Crystals of space group P-62m: calculated minimum optical phonon frequency and volume per atom

This table reports calculated minimum optical phonon frequency and volume per atom for 10 crystals of space group P-62m. The calculations used PBEsol in the unnamed plane-wave code. The mean atomic mass follows from the formula alone and was not calculated.

```
crystal  min. optical phonon at Γ (cm⁻¹)  mean atomic mass (u)  volume per atom (Å³)
Nb6As5P                            133.2                    80                16.871
Al2Ir                               95.3                    82                14.395
ScNiGe                              94.6                    59                14.975
Ta2RuN3                             68.0                    84                10.871
Ti5Ta                               59.5                    70                16.941
Pd2Si                               49.2                    80                13.868
BaF2                                42.7                    58                17.289
Ti5Nb                               35.4                    55                16.932
K5AgS3                              30.8                    44                31.976
ScIrSb                             -55.1                   120                18.611
```

Across the table, minimum optical phonon frequency and volume per atom tend to run in opposite directions: crystals with a higher minimum optical phonon frequency mostly have a smaller volume per atom. Nb6As5P and Ta2RuN3 depart from this tendency. Nb6As5P has the higher minimum optical phonon frequency (133.2 cm⁻¹ against 68.0 cm⁻¹), yet its volume per atom (16.871 Å³) is larger than that of Ta2RuN3 (10.871 Å³). A similar departure occurs for ScNiGe and Pd2Si. Although ScNiGe has the higher minimum optical phonon frequency (94.6 cm⁻¹, compared with 49.2 cm⁻¹ for Pd2Si), the volume per atom of ScNiGe is larger, at 14.975 Å³ against 13.868 Å³. With 133.2 cm⁻¹, Nb6As5P shows the highest minimum optical phonon frequency of the crystals listed, whereas ScIrSb shows the lowest minimum optical phonon frequency, -55.1 cm⁻¹.

Negative entries among the tabulated phonon frequencies correspond to imaginary frequencies. They mark structures that are not stable in the form considered.